## Point defects in crystals that contain oxygen: maximum shift of a host atom, defect formation energy and outward shift of the neighbours

Using MACE-MPA-0 as implemented in MACE 0.3.16, the maximum shift of a host atom, defect formation energy and outward shift of the neighbours were computed for 16 point defects in crystals that contain oxygen. The table summarizes these values.

| crystal | crystal structure | defect | max. shift of a host atom (Å) | defect formation energy (eV) | mean outward shift of neighbours (Å) |
|---|---|---|---|---|---|
| Rb2Sn2O3 | R-3m | O vacancy, cell of 27 atoms | 0.07 | 4.0 | 0.047 |
| AlGa2InO6 | Cm | In-on-Ga antisite (4-fold site), cell of 30 atoms | 0.20 | 1.7 | 0.166 |
| SrIrO3 | Cmcm | Ir vacancy, cell of 29 atoms | 0.60 | 1.5 | 0.247 |
| ZrTi2Pb3O9 | P4mm | O vacancy (site 6 of 6), cell of 29 atoms | 0.29 | 5.3 | 0.286 |
| MgIn2O4 | spinel | In vacancy, cell of 27 atoms | 0.27 | 7.5 | 0.215 |
| TiSiO4 | Pnc2 | O vacancy (next to 1 Si and 2 Ti), cell of 23 atoms | 0.18 | 5.4 | 0.064 |
| AlCuO2 | R-3m | Cu-on-Al antisite, +0.8% biaxial strain in the (0001) plane, cell of 28 atoms | 0.12 | 6.4 | 0.115 |
| Mg2SiGeO6 | R3 | Mg-on-Ge antisite, cell of 40 atoms | 0.13 | 1.3 | 0.110 |
| Mg2ZnO3 | C2/m | Mg vacancy (site 1 of 3), cell of 35 atoms | 0.17 | 5.6 | 0.149 |
| LaAlO3 | Imma | La vacancy, cell of 39 atoms | 0.25 | 11.4 | 0.101 |
| Zr4Al2CO | P-3m1 | C vacancy, cell of 31 atoms | 0.05 | 2.8 | 0.050 |
| SiO2 | Imma | O vacancy (site 1 of 3), cell of 35 atoms | 0.36 | 5.8 | -0.362 |
| ZrHfGe2O8 | I-4 | Ge vacancy (site 2 of 2), cell of 23 atoms | 0.16 | 10.4 | 0.154 |
| TiTaO4 | Cmmm | Ti-on-Ta antisite, cell of 24 atoms | 0.10 | -1.5 | 0.015 |
| Ba2Cu3O5 | Cmmm | Cu vacancy (site 2 of 2), cell of 49 atoms | 0.26 | 1.1 | 0.222 |
| KPd2O3 | R-3m | O vacancy, cell of 23 atoms | 0.22 | 2.6 | -0.083 |

Among the crystals in the table, the La vacancy in LaAlO3 has the highest defect formation energy, at 11.4 eV, and the Ti-on-Ta antisite in TiTaO4 the lowest, at -1.5 eV. In this table, the defect formation energy and the maximum shift of a host atom show no clear relation to each other.